Crystals of three elements: minimum direct gaps

Calculations with HSE03 in VASP 6.6.1 provided the minimum direct gaps for the 9 crystals of three elements in the following table. Structural relaxation preceded the calculations and was done with PBEsol. No calculation is needed for the mean atomic mass, which is determined by the formula.

| crystal | minimum direct gap (eV) | mean atomic mass (u) |
|---|---|---|
| Ga2InAs3 (P6_3mc) | 0.52 | 80 |
| Si3C3N8 (P-6) | 3.66 | 17 |
| LuNiSb (half-Heusler) | 1.45 | 118 |
| ScInO3 (P6_3/mmc) | 3.69 | 42 |
| MgZnTe2 (P3m1) | 2.04 | 86 |
| Si2GeN4 (P2_1/m) | 5.14 | 26 |
| Mg2TeSe (R3m) | 2.41 | 64 |
| ZrSnS4 (I-4) | 2.35 | 56 |
| ZrHfO4 (C2) | 5.78 | 56 |

On the whole, the minimum direct gap runs against the mean atomic mass, with a higher mean atomic mass usually accompanied by a smaller minimum direct gap. For ZrHfO4 and Si3C3N8, the tendency is reversed. Although ZrHfO4 has the higher mean atomic mass (56 u against 17 u), its minimum direct gap of 5.78 eV is larger than that of Si3C3N8, 3.66 eV. Of all entries, ZrHfO4 has the largest minimum direct gap (5.78 eV) and Ga2InAs3 the smallest (0.52 eV).